**Formation energy and volume per atom of crystals of space group Pmn2_1 that contain tin**

For 7 crystals of space group Pmn2_1 that contain tin, the formation energy and volume per atom were calculated with PBEsol, using SIESTA 5.4.2. The results are given in the following table.

| crystal | formation energy (eV/atom) | volume per atom (Å³) |
|---|---|---|
| HfSnO4 | −2.6508 | 12.473 |
| ZrSnO4 | −2.5918 | 12.669 |
| MoSnO4 | −1.7551 | 11.975 |
| NiPdSn2 | −0.3127 | 17.915 |
| Ge3Sn | 0.0432 | 26.215 |
| TiSiSnC | 0.1059 | 15.376 |
| SiSnPbC | 0.2596 | 20.249 |

Of the crystals in the table, Ge3Sn had the largest volume per atom, at 26.215 Å³, and MoSnO4 the smallest, at 11.975 Å³. The volume per atom and the formation energy tended to rise together: where the volume per atom was larger, the formation energy was usually higher as well. This did not hold for HfSnO4 and MoSnO4. The volume per atom of HfSnO4, 12.473 Å³, exceeded that of MoSnO4, 11.975 Å³, but the formation energy of HfSnO4 was lower, at −2.6508 eV/atom against −1.7551 eV/atom. Among the crystals in the table, 3 contain oxygen. Their mean volume per atom was 12.372 Å³, while that of the others was 19.939 Å³.